A table of bulk modulus, c-axis product of resistivity and mean free path, maximum zone-centre phonon frequency without LO shift and minimum optical phonon frequency for crystals that contain cobalt

The following table gives 13 crystals that contain cobalt together with their bulk modulus, c-axis product of resistivity and mean free path, maximum zone-centre phonon frequency without LO shift and minimum optical phonon frequency, as obtained from PBE calculations run in VASP.

| crystal | structure | bulk modulus (GPa) | c-axis product of resistivity and mean free path (×10⁻¹⁶ Ω m²) | max. phonon at Γ, no LO shift (cm⁻¹) | min. optical phonon at Γ (cm⁻¹) |
|---|---|---|---|---|---|
| AlCo2Cu | P4/mmm | 173 | 10.8 | 318.1 | 194 |
| Al2CoRu | P4/mmm | 188 | 10.8 | 371.4 | 174 |
| CoPt | P4/mmm | 219 | 7.2 | 207.3 | 150 |
| FeCoNi | I4mm | 184 | 8.2 | 257.4 | 148 |
| TaAlCo2 | P4/mmm | 200 | 8.5 | 334.8 | 139 |
| CoCu | P4/nmm | 162 | 9.2 | 265.9 | 136 |
| TaCo2Ru | P4/mmm | 256 | 5.8 | 228.4 | 135 |
| CoCu | WC type | 167 | 9.5 | 256.2 | 115 |
| AlCoCu | P3m1 | 135 | 10.6 | 319.0 | 106 |
| AlCoAgPt | P4mm | 131 | 15.1 | 270.5 | 89 |
| CoNiPd | P3m1 | 184 | 9.4 | 261.9 | 89 |
| CoPtSe2 | R-3m | 100 | 14.4 | 281.3 | 77 |
| AlCoAg | P3m1 | 114 | 11.9 | 303.1 | 76 |

If you sort the table by bulk modulus, you will find that a higher bulk modulus generally means a smaller c-axis product of resistivity and mean free path. Al2CoRu and CoCu (P4/nmm) are an example that does not fit. Although the bulk modulus of Al2CoRu is higher (188 GPa, versus 162 GPa for CoCu (P4/nmm)), its c-axis product of resistivity and mean free path is larger (10.8 ×10⁻¹⁶ Ω m², versus 9.2 ×10⁻¹⁶ Ω m²). Taking the mean c-axis product of resistivity and mean free path of the 3 crystals that contain platinum gives 12.2 ×10⁻¹⁶ Ω m², and the same mean for all the others gives 9.5 ×10⁻¹⁶ Ω m². At one end of the range is AlCoAgPt, whose c-axis product of resistivity and mean free path is largest in the table at 15.1 ×10⁻¹⁶ Ω m², and at the other end is TaCo2Ru, whose c-axis product of resistivity and mean free path is smallest, at 5.8 ×10⁻¹⁶ Ω m².